# A comparison of mean nearest-neighbour distance, density and formation energy in crystals that contain nitrogen

For this report, 6 crystals that contain nitrogen were studied. Their mean nearest-neighbour distance, density and formation energy, as calculated with SevenNet-l3i5+D3(BJ) in SevenNet, are shown in the table. Unlike the other columns, the mean atomic mass was not calculated in the runs but simply worked out from the formula.

| crystal | structure | mean atomic mass (u) | mean nearest-neighbour distance (Å) | density (g/cm³) | formation energy (eV/atom) |
|---|---|---|---|---|---|
| Si2GeN4 | Cc | 26.40 | 1.752 | 4.323 | −0.8268 |
| YAl4N5 | Immm | 26.69 | 2.013 | 4.619 | −1.2980 |
| Be2InN2Cl | P-6m2 | 32.72 | 1.947 | 4.997 | −0.5015 |
| Al2GaInN4 | P1 | 36.82 | 1.931 | 5.150 | −0.8739 |
| InAlN2 | P-6m2 | 42.45 | 2.057 | 5.604 | −0.3996 |
| Ga2InN3 | Cmc2_1 | 49.38 | 1.992 | 6.422 | −0.4019 |

On the whole, the formation energy tends to be higher where the density is higher. YAl4N5 and Si2GeN4 go against this tendency. YAl4N5 has the higher density of the two (4.619 g/cm³ against 4.323 g/cm³), but its formation energy (−1.2980 eV/atom) is lower than that of Si2GeN4 (−0.8268 eV/atom). The formation energy ranges from −1.2980 eV/atom for YAl4N5 up to −0.3996 eV/atom for InAlN2.